This table holds calculated band gap, formation energy and volume per atom of 8 crystals of space group R3. Method: r2SCAN, program: unnamed code.

| crystal | band gap (eV) | formation energy (eV/atom) | volume per atom (Å³) |
|---|---|---|---|
| Ti3CuAgP6TeO24 | 0.95 | −2.3303 | 12.98 |
| ScAlGaBiO6 | 3.48 | −2.5404 | 10.86 |
| MgTiGeSnO6 | 1.58 | −2.2635 | 11.76 |
| LiSn2BiO6 | 2.59 | −1.7010 | 12.56 |
| YGa3O6 | 3.68 | −2.4634 | 10.63 |
| Al3Co4Si | 0.00 | −0.3963 | 11.43 |
| Na2Sb2S3O3 | 0.00 | −0.8831 | 18.70 |
| Mg2HfGeO6 | 4.80 | −2.8460 | 10.52 |

Where the volume per atom is larger, the band gap is usually smaller. Compare LiSn2BiO6 and Al3Co4Si: the volume per atom is larger for LiSn2BiO6 (12.56 Å³, against 11.43 Å³), but the band gap is larger (2.59 eV, against 0.00 eV). The volume per atom is largest for Na2Sb2S3O3, at 18.70 Å³, and smallest for Mg2HfGeO6, at 10.52 Å³.